This table lists the band gaps of 10 crystals of space group R-3c that contain oxygen, calculated with AM05 in SIESTA 5.4.2. The structures used here come from an earlier relaxation with PBEsol. The mean atomic mass is taken from the formula rather than from the calculations.

```json
[
  {"crystal": "Fe2O3", "band gap (eV)": 0.0, "mean atomic mass (u)": 31.94},
  {"crystal": "LaVO3", "band gap (eV)": 0.0, "mean atomic mass (u)": 47.57},
  {"crystal": "NbCuO3", "band gap (eV)": 0.4, "mean atomic mass (u)": 40.89},
  {"crystal": "In2O3", "band gap (eV)": 1.1, "mean atomic mass (u)": 55.53},
  {"crystal": "AlInO3", "band gap (eV)": 2.1, "mean atomic mass (u)": 37.96},
  {"crystal": "Ga2O3", "band gap (eV)": 2.7, "mean atomic mass (u)": 37.49},
  {"crystal": "AlGaO3", "band gap (eV)": 3.0, "mean atomic mass (u)": 28.94},
  {"crystal": "LiTaO3", "band gap (eV)": 3.2, "mean atomic mass (u)": 47.18},
  {"crystal": "LaAlO3", "band gap (eV)": 4.0, "mean atomic mass (u)": 42.78},
  {"crystal": "YAlO3", "band gap (eV)": 5.1, "mean atomic mass (u)": 32.78}
]
```

There is no clear connection between the band gap and the mean atomic mass for these crystals. The mean band gap is 3.5 eV across the 4 crystals that contain aluminium, compared with 1.2 eV across the others.

Band gaps from AM05 tend to be smaller than those found by measurement.